### Results for crystals with the hcp structure: volume per atom, density and lattice parameter c

This brief records the volume per atom, density and lattice parameter c calculated for 9 crystals with the hcp structure. All values came from PET-MAD-S 1.6 calculations run in UPET 0.3.1.

```
crystal  volume per atom (Å³)  density (g/cm³)  c (Å)
Cu                       11.5             9.21  4.142
Ru                       13.5            12.42  4.270
Os                       14.1            22.48  4.328
Mo                       16.0             9.94  4.961
Ti                       17.4             4.56  4.681
Nb                       18.7             8.27  5.320
Cd                       22.3             8.38  5.931
Sc                       25.2             2.96  5.315
Bi                       31.2            11.11  5.878
```

A larger lattice parameter c tended to go with a larger volume per atom. Mo (lattice parameter c 4.961 Å, volume per atom 16.0 Å³) and Ti (lattice parameter c 4.681 Å, volume per atom 17.4 Å³) did not fit: the crystal with the larger lattice parameter c had the smaller volume per atom. For Cd the lattice parameter c was 5.931 Å and the volume per atom 22.3 Å³. For Bi the lattice parameter c was close, at 5.878 Å, but the volume per atom was 31.2 Å³. Across the table, the volume per atom ranged from 11.5 Å³ for Cu to 31.2 Å³ for Bi.